Table of density of states near the Fermi level, mean nearest-neighbour distance, work function and surface energy for films with (001) faces that contain silicon

Listed are 10 films with (001) faces that contain silicon. For each, density of states near the Fermi level, mean nearest-neighbour distance, work function and surface energy were calculated with r2SCAN, using the unnamed code.

| crystal | crystal structure | film | DOS within 0.2 eV of the Fermi level (states/eV per atom) | mean nearest-neighbour distance (Å) | work function (eV) | surface energy (J/m²) |
|---|---|---|---|---|---|---|
| TiMo2Si6(001) | C222 | 19.5 Å | 0.382 | 2.5034 | 4.294 | 2.2 |
| ZrSi(001) | Pnma | 7.9 Å | 0.792 | 2.5642 | 3.927 | 2.4 |
| NiPdSiGe(001) | P2_1 | 11.1 Å | 0.444 | 2.3693 | 4.552 | 1.0 |
| NiSi(001) | Pmmn | 18.7 Å | 0.322 | 2.3278 | 4.626 | 2.0 |
| CoNiSiGe(001) | P2_1/m | 17.6 Å | 0.432 | 2.2725 | 4.374 | 1.8 |
| CoIrSiGe(001) | P2_1 | 9.4 Å | 0.677 | 2.3383 | 4.732 | 1.4 |
| LaRhSi(001) | P2_13 | 6.3 Å | 0.582 | 2.4666 | 3.310 | 1.4 |
| NiPdSi2(001) | P2_1/m | 5.9 Å | 0.500 | 2.3024 | 4.638 | 1.8 |
| TiSiGe(001) | C2/c | 10.9 Å | 0.615 | 2.5357 | 3.872 | 1.8 |
| HfTa2Si6(001) | C222 | 19.9 Å | 0.381 | 2.5829 | 4.137 | 2.5 |

Crystals with a larger mean nearest-neighbour distance tend to have a smaller work function. CoIrSiGe(001) and CoNiSiGe(001) do not follow this tendency. The mean nearest-neighbour distance of CoIrSiGe(001) is larger (2.3383 Å vs. 2.2725 Å), yet its work function is larger than that of CoNiSiGe(001) (4.732 eV vs. 4.374 eV). Among the crystals listed, work function is largest for CoIrSiGe(001) and smallest for LaRhSi(001), with 4.732 eV and 3.310 eV respectively. Mean work function: 4.547 eV for the 4 crystals that contain nickel, 4.045 eV for the rest.